A table of minimum direct gap and ionisation energy for films that contain carbon

This table collects calculated minimum direct gap and ionisation energy for 10 films that contain carbon, obtained with PBEsol in VASP 6.6.1.

| crystal | crystal structure | film | minimum direct gap (eV) | ionisation energy (eV) |
|---|---|---|---|---|
| WSiC2(11-20) | P6_3mc | 6.2 Å | 0.2 | 4.97 |
| Ge7C(11-20) | P3m1 | 7.6 Å | 0.4 | 4.55 |
| AlInCO(11-20) | P3m1 | 6.9 Å | 0.4 | 4.93 |
| SiC3(11-20) | R3m | 4.2 Å | 0.5 | 4.69 |
| Si3GeC2(100) | Imm2 | 6.4 Å | 0.6 | 5.15 |
| Si4C(11-20) | R3m | 3.5 Å | 0.6 | 5.03 |
| Si2Ge2SnC(11-20) | P3m1 | 3.8 Å | 0.8 | 4.92 |
| SiC(11-20) | wurtzite | 7.7 Å, H-capped | 2.9 | 5.15 |
| KLaC2O6(010) | Cm | 7.8 Å | 4.2 | 6.37 |
| CO2(0001) | P3_221 | 7.7 Å | 5.5 | 9.22 |

As a tendency, the minimum direct gap increases with the ionisation energy, so crystals with a higher ionisation energy mostly show a larger minimum direct gap. Compared with SiC3(11-20), WSiC2(11-20) has a higher ionisation energy (4.97 eV against 4.69 eV) but a smaller minimum direct gap (0.2 eV against 0.5 eV), which runs against the trend.

Taking the 3 crystals that contain oxygen separately, their mean ionisation energy is 6.84 eV, compared with 4.92 eV for the remaining crystals. The highest ionisation energy belongs to CO2(0001), at 9.22 eV, while Ge7C(11-20) has the lowest, at 4.55 eV.